**Crystals that contain germanium: calculated maximum zone-centre phonon frequency without LO shift, mean nearest-neighbour distance and formation energy**

This memo covers 10 crystals that contain germanium. Their maximum zone-centre phonon frequency without LO shift, mean nearest-neighbour distance and formation energy come from PET-OMat-S calculations run in UPET 0.3.1 and are given in the table that follows.

\begin{tabular}{lrrrr}
\hline
crystal & structure & max. phonon at Γ, no LO shift (cm⁻¹) & mean nearest-neighbour distance (Å) & formation energy (eV/atom) \\
\hline
KGeI3 & cubic perovskite & 62 & 3.2247 & -0.8522 \\
Ge2SnPb & P3m1 & 210 & 2.7260 & 0.1496 \\
WMoGe & P3m1 & 231 & 2.7002 & 0.2957 \\
Zr2V2SiGe & P4mm & 355 & 2.6296 & -0.7153 \\
Si3GeSn2 & Imm2 & 425 & 2.5241 & 0.1393 \\
TiPt7Si5Ge3 & Pm & 380 & 2.4758 & -0.5724 \\
VPt7Si5Ge3 & Pm & 386 & 2.4703 & -0.5426 \\
Mn4Co2SiGe & P-4m2 & 334 & 2.4507 & -0.2987 \\
SiGe3 & Cmcm & 380 & 2.4279 & 0.0148 \\
Co5Si3Ge2 & C2/m & 353 & 2.3624 & -0.2490 \\
\hline
\end{tabular}

The formation energy spans a range from -0.8522 eV/atom for KGeI3 up to 0.2957 eV/atom for WMoGe. Knowing the mean nearest-neighbour distance of a crystal in this set does not tell you much about its formation energy.